**Results on density, Fermi velocity and lattice parameter c for crystals of space group P6/mmm**

Listed here are 7 crystals of space group P6/mmm with their density, Fermi velocity and lattice parameter c, each obtained from an LDA calculation in SIESTA.

```
crystal  density (g/cm³)  mean Fermi velocity (×10⁵ m/s)  c (Å)
VAl2                4.13                           2.513   2.63
NbGa2               8.36                           4.738   2.75
NbB2                7.07                           8.384   3.27
TaB2               12.68                           9.223   3.25
VB2                 5.31                           5.162   2.97
Mg2Bi               5.69                           9.603   3.41
MnB2                5.89                           4.966   2.84
```

As a rule, a higher Fermi velocity goes along with a larger lattice parameter c in this table. Against this trend, TaB2 has a higher Fermi velocity than NbB2 (9.223 ×10⁵ m/s and 8.384 ×10⁵ m/s), but its lattice parameter c of 3.25 Å is smaller than the 3.27 Å of NbB2.